Crystals of space group Amm2: mean nearest-neighbour distance, Poisson's ratio and Young's modulus

Below are calculated mean nearest-neighbour distance, Poisson's ratio and Young's modulus for 7 crystals of space group Amm2. Method: PET-MAD-S 1.6, program: UPET 0.3.1.

```
crystal,mean nearest-neighbour distance (Å),Poisson's ratio,Young's modulus (GPa)
Ca2InAg,3.0830,0.2629,47
ScZr5VTe2,2.8458,0.2966,119
NbAlRu,2.6317,0.3259,192
MgRu6As2P2,2.4235,0.3280,206
Zn3CdSeS3,2.3896,0.3237,70
GeSn4C3,2.2525,0.2943,118
Mg4H7F,1.9340,0.2715,79
```

The highest Poisson's ratio belongs to MgRu6As2P2 (0.3280), the lowest to Ca2InAg (0.2629). As a rule, though with exceptions, the Poisson's ratio is higher where the Young's modulus is higher. This does not hold for GeSn4C3 and Zn3CdSeS3, though: the Young's modulus of GeSn4C3 is higher (118 GPa compared with 70 GPa), yet its Poisson's ratio is lower than that of Zn3CdSeS3 (0.2943 compared with 0.3237).